Calculated maximum atomic spin moment, change in volume per atom and distance to the site's neighbours for point defects in crystals that contain oxygen

We calculated the maximum atomic spin moment, change in volume per atom and distance to the site's neighbours of 8 point defects in crystals that contain oxygen with r2SCAN0. The calculations were run in the unnamed plane-wave code, and the results are collected in the table below.

```
crystal,crystal structure,defect,max. spin moment of an atom (μB),change in volume (%),mean distance to neighbours (Å)
InGaZnO4,R3m,"Fe-doped, cell of 49 atoms",4.15,0.310,1.95
GeO2,P4_2/mnm,"Na-doped, cell of 48 atoms",0.59,2.767,2.08
ZrSiO4,I4_1/amd,"H-doped, cell of 36 atoms",0.24,0.931,1.46
Bi2SiO5,Cmc2_1,"Sb-doped, cell of 32 atoms",0.20,6.398,1.94
NbGaO4,C2/m,"Pb-doped, cell of 36 atoms",0.21,4.566,2.25
Na3InP2O8,C2/m,"Si-doped, cell of 56 atoms",0.74,0.705,1.62
Ta2VO6,P4_2/mnm,"Sb-doped, cell of 36 atoms",2.40,0.826,2.20
WO3,P4/ncc,"Rh-doped, cell of 32 atoms",1.09,-0.899,1.86
```

Broadly, the maximum atomic spin moment moves against the change in volume per atom: a larger change in volume per atom mostly goes with a smaller maximum atomic spin moment. Fe-doped InGaZnO4 and Rh-doped WO3 show an exception. The change in volume per atom is larger for Fe-doped InGaZnO4 (0.310 %, against -0.899 % for Rh-doped WO3), yet the maximum atomic spin moment of Fe-doped InGaZnO4 is larger: 4.15 μB against 1.09 μB. The largest maximum atomic spin moment in the table belongs to Fe-doped InGaZnO4 (4.15 μB). The smallest maximum atomic spin moment belongs to Sb-doped Bi2SiO5 (0.20 μB).